Calculated Fermi velocity and density of states near the Fermi level for crystals of the WC type

For 10 crystals of the WC type I calculated the Fermi velocity and density of states near the Fermi level with LDA in GPAW. The results are in the table that follows. Before these calculations, all structures had been relaxed with r2SCAN. The column with the mean atomic mass comes from the formula alone.

```
crystal  mean Fermi velocity (×10⁵ m/s)  DOS within 0.2 eV of the Fermi level (states/eV per atom)  mean atomic mass (u)
MnCo                              3.226                                                      1.298                 56.94
MoP                               5.920                                                      0.416                 63.46
GaP                              10.681                                                      0.392                 50.35
TiCo                              2.298                                                      1.297                 53.40
AlCu                              8.352                                                      0.243                 45.26
NbP                               2.989                                                      0.336                 61.94
NbCo                              2.988                                                      1.435                 75.92
TaCo                              2.631                                                      1.578                119.94
AgAu                             12.714                                                      0.294                152.42
PtRu                              3.569                                                      1.392                148.07
```

The density of states near the Fermi level ranges from 0.243 states/eV per atom for AlCu to 1.578 states/eV per atom for TaCo. The data show an inverse link between Fermi velocity and density of states near the Fermi level, although some crystals may not follow it. One exception is MoP: its Fermi velocity is higher than that of NbP (5.920 ×10⁵ m/s against 2.989 ×10⁵ m/s), yet its density of states near the Fermi level is higher (0.416 states/eV per atom against 0.336 states/eV per atom). I split the table into the 4 crystals that contain cobalt and the remainder. The mean density of states near the Fermi level is 1.402 states/eV per atom in the first group and 0.512 states/eV per atom in the second. I compared NbP and NbCo: the Fermi velocity is 2.989 ×10⁵ m/s for NbP and 2.988 ×10⁵ m/s for NbCo, nearly equal, while the density of states near the Fermi level is 0.336 states/eV per atom for NbP and 1.435 states/eV per atom for NbCo.